**Volume per atom and band gap of crystals that contain aluminium**

Below are the volume per atom and band gap of 7 crystals that contain aluminium. The values are results of rVV10 calculations carried out with the unnamed plane-wave code.

| crystal | volume per atom (Å³) | band gap (eV) |
|---|---|---|
| Al3BN4 (P-6m2) | 12.5 | 1.905 |
| AlBAs2 (C2/m) | 18.9 | 0.000 |
| AlGaSbN (R3m) | 19.7 | 0.000 |
| AlGa2Ag3Se3S3 (Cm) | 23.5 | 0.000 |
| AlSe (C2/m) | 26.5 | 1.227 |
| AlInSe2 (Cm) | 27.0 | 1.386 |
| AlSiTe3 (P-31m) | 29.9 | 0.881 |

Comparing the band gap with the volume per atom for these crystals gives no clear relation.